**Calculated densities of states near the Fermi level of crystals of space group P6_3/mmc**

We calculated the densities of states near the Fermi level of 9 crystals of space group P6_3/mmc at the PBEsol level with FLEUR MaX-R8.1. The values are listed in the table below. Structural relaxation had been carried out with PBE before the present calculations. We note that the mean atomic mass follows from the composition and was not computed.

| crystal | DOS within 0.2 eV of the Fermi level (states/eV per atom) | mean atomic mass (u) |
|---|---|---|
| TiC | 0.13 | 29.9 |
| Nb2AlC | 0.41 | 56.2 |
| Cu3Sn | 0.27 | 77.3 |
| InNiCu | 0.49 | 79.0 |
| TiSb | 0.68 | 84.8 |
| InNiAg | 0.54 | 93.8 |
| Pt2Si3 | 0.31 | 94.9 |
| Rh3W | 0.77 | 123.1 |
| InNiAu | 0.57 | 123.5 |

The values of density of states near the Fermi level span the interval between 0.13 states/eV per atom, for TiC, and 0.77 states/eV per atom, for Rh3W. As a rule, though not in every case, the density of states near the Fermi level is higher for crystals whose mean atomic mass is higher. Pt2Si3 and InNiCu depart from this trend: Pt2Si3 has the higher mean atomic mass (94.9 u against 79.0 u), yet its density of states near the Fermi level is lower (0.31 states/eV per atom against 0.49 states/eV per atom). The values InNiCu 0.49 states/eV per atom, InNiAg 0.54 states/eV per atom, InNiAu 0.57 states/eV per atom show a monotonic increase in the density of states near the Fermi level as the varying element descends its group.